### Mean nearest-neighbour distance and formation energy for crystals of three elements

For each of 11 crystals of three elements, the file records the mean nearest-neighbour distance and formation energy as calculated with r2SCAN using VASP 6.6.1.

```
crystal,mean nearest-neighbour distance (Å),formation energy (eV/atom)
ZrSiO4 (Pmn2_1),1.859,-3.1320
MgCoO2 (R-3m),2.097,-2.0841
TiInAu2 (Heusler),2.862,-0.3446
Sc5GaN6 (P4/mmm),2.192,-1.8505
Zr3TiSe8 (Pmm2),2.569,-1.3818
Al7As5P2 (R3m),2.418,-0.6589
Al3IrW (I4mm),2.616,-0.3631
Al5Ni4Cu (P4/m),2.481,-0.6159
YAlN2 (P4/nmm),1.985,-1.4770
Li3ClO (Pm-3m),2.087,-2.0073
NbMoN2 (P6_3/mmc),2.177,-0.8252
```

The highest formation energy in the table belongs to TiInAu2 (-0.3446 eV/atom), and the lowest to ZrSiO4 (-3.1320 eV/atom). There is a broad tendency for a larger mean nearest-neighbour distance to go with a higher formation energy. MgCoO2 and YAlN2 go against this tendency. The mean nearest-neighbour distance of MgCoO2 is larger (2.097 Å compared with 1.985 Å), but its formation energy, at -2.0841 eV/atom, is lower than the -1.4770 eV/atom of YAlN2. Splitting the table, the 3 crystals that contain oxygen average -2.4078 eV/atom in formation energy, and the remainder -0.9396 eV/atom.